### Crystals of space group Pmc2_1: Poisson's ratio and volume per atom

The table below lists the Poisson's ratio and volume per atom of 7 crystals of space group Pmc2_1, calculated with MACE-MPA-0 in MACE.

```json
[
  {"crystal": "CdCuGeO4", "Poisson's ratio": 0.341, "volume per atom (Å³)": 11.53},
  {"crystal": "SrSc2NbO6", "Poisson's ratio": 0.326, "volume per atom (Å³)": 12.26},
  {"crystal": "SrSc2HfO6", "Poisson's ratio": 0.303, "volume per atom (Å³)": 12.43},
  {"crystal": "PdIrSi2", "Poisson's ratio": 0.310, "volume per atom (Å³)": 14.70},
  {"crystal": "ScTaGa2Ni2", "Poisson's ratio": 0.346, "volume per atom (Å³)": 15.03},
  {"crystal": "ScTaGa2Pt2", "Poisson's ratio": 0.347, "volume per atom (Å³)": 16.62},
  {"crystal": "ScTaGa2Pd2", "Poisson's ratio": 0.354, "volume per atom (Å³)": 16.67}
]
```

Of the crystals in the table, ScTaGa2Pd2 has the highest Poisson's ratio, at 0.354, and SrSc2HfO6 has the lowest, at 0.303. There is a broad tendency for the volume per atom to follow the Poisson's ratio, so that a higher Poisson's ratio mostly comes with a larger volume per atom. Among the crystals that break the pattern are CdCuGeO4 and SrSc2HfO6, where a higher Poisson's ratio for CdCuGeO4 (0.341 against 0.303) goes with a smaller volume per atom (11.53 Å³ against 12.43 Å³). In the sequence ScTaGa2Ni2 0.346, ScTaGa2Pd2 0.354, ScTaGa2Pt2 0.347, only one element changes, descending its group, yet the Poisson's ratio goes up at some steps and down at others. Averaged over the 3 crystals that contain tantalum, the Poisson's ratio is 0.349, against 0.320 for the rest.